Crystals of three elements: elastic constant C33, elastic constant C13 and Young's modulus

For 18 crystals of three elements, we calculated the elastic constant C33, elastic constant C13 and Young's modulus with PBE+D3 in SIESTA 5.4.2, and the results are listed in the table.

| crystal | structure | C33 (GPa) | C13 (GPa) | Young's modulus (GPa) |
|---|---|---|---|---|
| AlIn2N3 | I-4m2 | 186.75 | 119.71 | 163.32 |
| Al2PN | R3m | 282.33 | 57.85 | 141.07 |
| AlInAs2 | P-4m2 | 89.30 | 48.27 | 82.51 |
| MgHgS2 | R3m | 85.99 | 43.63 | 40.37 |
| In5AsP4 | I-4 | 86.00 | 47.98 | 76.30 |
| Mg2SeS | R3m | 86.08 | 35.99 | 46.56 |
| CsRbF2 | P4/mmm | 52.07 | 13.48 | 30.16 |
| MgSnN2 | R3m | 220.52 | 51.65 | 127.09 |
| CsKF2 | P4/mmm | 54.37 | 11.84 | 32.73 |
| MgGeN2 | R3m | 282.10 | 46.99 | 152.02 |
| CsNaF2 | P4/mmm | 61.39 | 14.56 | 38.75 |
| Ba3Se2S | P-6m2 | 81.75 | 27.88 | 53.36 |
| Ga3SbP2 | I-4m2 | 100.48 | 44.62 | 98.61 |
| ZnSnAs2 | I-42d | 90.81 | 46.42 | 81.72 |
| Ca3Se2S | P-6m2 | 117.04 | 27.38 | 79.56 |
| MgHgI4 | P-4m2 | 16.20 | 10.04 | 13.25 |
| LiBiO3 | R-3c | 135.34 | 66.73 | 137.06 |
| AlIn2Sb3 | I-4m2 | 64.99 | 34.40 | 59.27 |

You will see that elastic constant C33 and Young's modulus tend to rise together: where the elastic constant C33 is higher, the Young's modulus is mostly higher as well. A counterexample is Al2PN, which has a higher elastic constant C33 than AlIn2N3 (282.33 GPa against 186.75 GPa) and still a Young's modulus that is lower (141.07 GPa against 163.32 GPa). Another pair that goes against the trend is MgHgS2 and AlIn2Sb3. The elastic constant C33 of MgHgS2 is higher, 85.99 GPa versus 64.99 GPa, but its Young's modulus of 40.37 GPa is lower than the 59.27 GPa of AlIn2Sb3.